The table below gives the mean nearest-neighbour distance, density and minimum direct gap of 16 crystals that contain hafnium, all calculated with PBE in the unnamed plane-wave code.

| crystal | structure | mean nearest-neighbour distance (Å) | density (g/cm³) | minimum direct gap (eV) |
|---|---|---|---|---|
| ZrHfPb2O6 | Fm-3m | 2.258 | 8.893 | 2.364 |
| Hf3TiO8 | P-4m2 | 2.027 | 8.871 | 2.306 |
| HfPbO3 | I4/m | 2.033 | 8.094 | 2.469 |
| HfGaN2F | P-6m2 | 1.988 | 7.856 | 1.538 |
| SrHf2SnO6 | Pmm2 | 2.145 | 7.551 | 3.200 |
| KLaHf2O6 | P4/mmm | 2.227 | 7.406 | 3.557 |
| BaNaHfBiO6 | F-43m | 2.258 | 7.276 | 1.278 |
| Ba2HfTiO6 | P4/mmm | 2.191 | 7.094 | 1.954 |
| HfSnO4 | C2/m | 2.068 | 6.986 | 2.812 |
| KYHf2O6 | Fm-3m | 2.229 | 6.910 | 2.596 |
| HfTiGaCuO6 | R3 | 1.952 | 6.851 | 1.063 |
| HfS2 | Pca2_1 | 2.535 | 6.723 | 1.488 |
| CaHfO3 | cubic perovskite | 2.228 | 6.356 | 3.946 |
| Sr2ZrHfO6 | Fm-3m | 2.250 | 6.233 | 3.527 |
| HfSiGeSnO8 | Cm | 1.880 | 6.075 | 2.757 |
| HfSi5C6 | P3m1 | 1.921 | 4.756 | 1.284 |

The mean nearest-neighbour distance and the minimum direct gap show no clear relation in this table. The mean nearest-neighbour distances of KYHf2O6 and CaHfO3, 2.229 Å and 2.228 Å, are nearly equal, whereas their minimum direct gaps, 2.596 eV and 3.946 eV, are distinctly apart. In this table the largest minimum direct gap belongs to CaHfO3 (3.946 eV) and the smallest to HfTiGaCuO6 (1.063 eV).